Calculated band gap and ionisation energy of films that contain boron

The band gap and ionisation energy of 6 films that contain boron are listed in the table below. All values were calculated with PBE in GPAW.

| crystal | crystal structure | film | band gap (eV) | ionisation energy (eV) |
|---|---|---|---|---|
| B2AsN(010) | Cm | 7.0 Å | 0.50 | 4.7 |
| LiBC5(010) | – | 12 Å, C at the surface | 0.26 | 5.2 |
| InBPN(11-20) | R3m | 6.8 Å | 0.55 | 4.9 |
| KBH4(110) | F-43m | 9.4 Å | 5.29 | 6.5 |
| InB2Sb3(100) | Imm2 | 7.9 Å | 0.33 | 4.4 |
| BN(10-10) | wurtzite | 4.4 Å | 4.54 | 5.7 |

Crystals with a larger band gap tend to have a higher ionisation energy as well. One deviation is seen for B2AsN(010) compared with LiBC5(010): the band gap is larger for B2AsN(010) (0.50 eV) than for LiBC5(010) (0.26 eV), whereas the ionisation energy of B2AsN(010) (4.7 eV) is lower than that of LiBC5(010) (5.2 eV).